## Table: effective electron mass and band gap of crystals of space group R-3m

For 8 crystals of space group R-3m, the effective electron mass and band gap were calculated with TPSS using VASP. The results are tabulated below. Structures used here came from an earlier relaxation with r2SCAN.

```
crystal	electron mass (mₑ)	band gap (eV)
ZrHfO4	0.886	3.6
HfSnO4	0.349	2.5
HfSiO4	0.845	1.8
HfTiO4	1.039	1.6
LiTaN2	0.688	1.4
NaTaN2	0.347	1.1
TaAgN2	0.336	0.9
CdPbSe2	0.187	0.4
```

At the top of the range for band gap stood ZrHfO4 with 3.6 eV, and at the bottom stood CdPbSe2 with 0.4 eV. The table showed a tendency for the effective electron mass to be larger in crystals whose band gap was larger.

One case ran the other way: HfSnO4, with the larger band gap (2.5 eV against 1.6 eV for HfTiO4), had an effective electron mass of 0.349 mₑ, smaller than the 1.039 mₑ of HfTiO4. The mean band gap was 2.4 eV among the 4 crystals that contain oxygen and 0.9 eV among the rest.